### Crystals of space group P1: calculated density, Debye temperature and bulk modulus

This table collects calculated density, Debye temperature and bulk modulus for 12 crystals of space group P1, obtained with MACE-MPA-0 in MACE 0.3.16.

| crystal | density (g/cm³) | elastic Debye temperature (K) | bulk modulus (GPa) |
|---|---|---|---|
| SiGeS3O | 2.6 | 292.2 | 25.4 |
| Na4MgZnSi2O8 | 2.9 | 492.1 | 71.8 |
| ZrSiGeSnO8 | 3.0 | 236.7 | 13.4 |
| Mg2WMoH4O10 | 3.6 | 391.1 | 53.0 |
| Cs2NaLiSiO4 | 3.9 | 232.0 | 36.9 |
| MgCd2HgS4 | 4.7 | 202.1 | 49.7 |
| Zn2CdSe2S | 4.9 | 241.4 | 52.8 |
| Sc2AlIn3N6 | 5.2 | 425.3 | 123.2 |
| In6Sb2As2PN | 5.6 | 217.1 | 54.6 |
| W2MoTeO12 | 5.8 | 494.5 | 76.5 |
| Y2TaNbO8 | 6.5 | 474.9 | 145.0 |
| ReWMo2As4P4 | 8.7 | 414.6 | 158.2 |

The highest density in the table belongs to ReWMo2As4P4, at 8.7 g/cm³, and the lowest to SiGeS3O, at 2.6 g/cm³. The bulk modulus and the density tend to rise together across the table. Na4MgZnSi2O8 and MgCd2HgS4 are one exception to this tendency: Na4MgZnSi2O8 has the higher bulk modulus (71.8 GPa against 49.7 GPa), yet its density is lower (2.9 g/cm³ against 4.7 g/cm³). Averaged over the 4 crystals that contain silicon, the density is 3.1 g/cm³. The remaining crystals average 5.6 g/cm³. A calculated result does not prove that a crystal can be made. Some of the crystals in this set exist only on paper.